**Table of formation energy, volume per atom and band gap for crystals of space group P1**

For 11 crystals of space group P1, the table gives the formation energy, volume per atom and band gap as calculated with PBE in CP2K 2026.2.

| crystal | formation energy (eV/atom) | volume per atom (Å³) | band gap (eV) |
|---|---|---|---|
| Li2AlGa2Ge | −0.20 | 18.189 | 0.000 |
| AlGa5Sb2As4 | −0.30 | 25.965 | 0.000 |
| ZrHf3SiCN2 | −1.22 | 14.307 | 0.000 |
| Si2As3PO14 | −1.48 | 10.758 | 2.232 |
| SiGeS3O | −0.84 | 22.163 | 2.514 |
| AlGa2In3Sb6 | −0.14 | 33.401 | 0.000 |
| Hf2Sn2TeSe2S5 | −0.84 | 26.132 | 0.000 |
| Al3Ga2InAs6 | −0.41 | 24.712 | 0.716 |
| Ti2SiGeN4O2 | −1.43 | 15.078 | 2.403 |
| TaNbP2 | −1.03 | 15.981 | 0.000 |
| Ga4In2As3P3 | −0.33 | 24.232 | 0.269 |

The volume per atom ranges from 10.758 Å³ for Si2As3PO14 to 33.401 Å³ for AlGa2In3Sb6. In most cases, a larger volume per atom goes together with a higher formation energy.

One departure is seen for Hf2Sn2TeSe2S5, whose volume per atom of 26.132 Å³ is larger than the 18.189 Å³ of Li2AlGa2Ge, while its formation energy of −0.84 eV/atom is lower than the −0.20 eV/atom of Li2AlGa2Ge. The 3 crystals that contain indium have a mean volume per atom of 27.448 Å³, the others one of 18.572 Å³. AlGa5Sb2As4 and Hf2Sn2TeSe2S5 have nearly the same volume per atom (25.965 Å³ and 26.132 Å³), but clearly different formation energies (−0.30 eV/atom and −0.84 eV/atom). In most cases, the band gaps from PBE come out smaller than measured.